For 7 crystals that contain gold, the volume per atom and basal-plane Drude plasma energy were calculated with PBEsol using the unnamed code. The results are tabulated below.

```
crystal,structure,volume per atom (Å³),basal-plane Drude plasma energy (eV)
AuRh,P4/nmm,15.29,5.01
Au2Pd,I4/mmm,16.26,6.42
AuPd,P4/mmm,15.80,6.65
TaAu,P4/mmm,16.98,7.59
Au2Sn,I4/mmm,19.39,7.84
AgAu2,I4/mmm,16.98,8.21
InAu2,I4/mmm,18.76,8.33
```

Crystals with a higher basal-plane Drude plasma energy mostly had a larger volume per atom as well. AuPd and Au2Pd went against this tendency. AuPd had the higher basal-plane Drude plasma energy (6.65 eV against 6.42 eV), yet its volume per atom (15.80 Å³) was smaller than that of Au2Pd (16.26 Å³). Across the table, the basal-plane Drude plasma energy ranged from 5.01 eV for AuRh to 8.33 eV for InAu2.